Crystals of four elements: band gap, effective electron mass and density

I calculated the band gap, effective electron mass and density of 11 crystals of four elements with PBE, using VASP, and collected the results in the table below. The column with the mean atomic mass comes from the formulas, not from the calculations.

```json
[
  {"crystal": "ZnCd3Te2Se2", "structure": "Fmm2", "band gap (eV)": 0.45, "mean atomic mass (u)": 102, "electron mass (mₑ)": 0.1, "density (g/cm³)": 5.4},
  {"crystal": "BaCu2SnSe4", "structure": "Ama2", "band gap (eV)": 0.41, "mean atomic mass (u)": 87, "electron mass (mₑ)": 0.1, "density (g/cm³)": 5.3},
  {"crystal": "NaAg2SbS4", "structure": "I-42m", "band gap (eV)": 0.68, "mean atomic mass (u)": 61, "electron mass (mₑ)": 0.2, "density (g/cm³)": 3.9},
  {"crystal": "HfZn4SnO8", "structure": "P2/m", "band gap (eV)": 1.56, "mean atomic mass (u)": 49, "electron mass (mₑ)": 0.2, "density (g/cm³)": 6.7},
  {"crystal": "Ca2SnTeO6", "structure": "C2/m", "band gap (eV)": 1.34, "mean atomic mass (u)": 42, "electron mass (mₑ)": 0.5, "density (g/cm³)": 5.1},
  {"crystal": "Li2HClO", "structure": "Pnma", "band gap (eV)": 5.21, "mean atomic mass (u)": 13, "electron mass (mₑ)": 0.6, "density (g/cm³)": 1.5},
  {"crystal": "Ba2SrTi3O9", "structure": "P-3m1", "band gap (eV)": 1.73, "mean atomic mass (u)": 43, "electron mass (mₑ)": 0.6, "density (g/cm³)": 5.6},
  {"crystal": "BaZr2PbO6", "structure": "Cm", "band gap (eV)": 3.39, "mean atomic mass (u)": 62, "electron mass (mₑ)": 0.7, "density (g/cm³)": 6.8},
  {"crystal": "BaMgC2O6", "structure": "R-3c", "band gap (eV)": 4.50, "mean atomic mass (u)": 28, "electron mass (mₑ)": 1.1, "density (g/cm³)": 3.7},
  {"crystal": "Hf2AgSbO6", "structure": "R3", "band gap (eV)": 2.86, "mean atomic mass (u)": 68, "electron mass (mₑ)": 1.2, "density (g/cm³)": 7.2},
  {"crystal": "ScTa2InO8", "structure": "P2", "band gap (eV)": 3.50, "mean atomic mass (u)": 54, "electron mass (mₑ)": 1.3, "density (g/cm³)": 7.3}
]
```

Crystals with a larger effective electron mass mostly have a larger band gap as well. Compare Hf2AgSbO6 with Li2HClO. With 1.2 mₑ against 0.6 mₑ, Hf2AgSbO6 has a larger effective electron mass, yet its band gap of 2.86 eV is smaller than the 5.21 eV of Li2HClO. Of the crystals in the table, 8 contain oxygen. Their mean effective electron mass is 0.8 mₑ, while the others average 0.1 mₑ.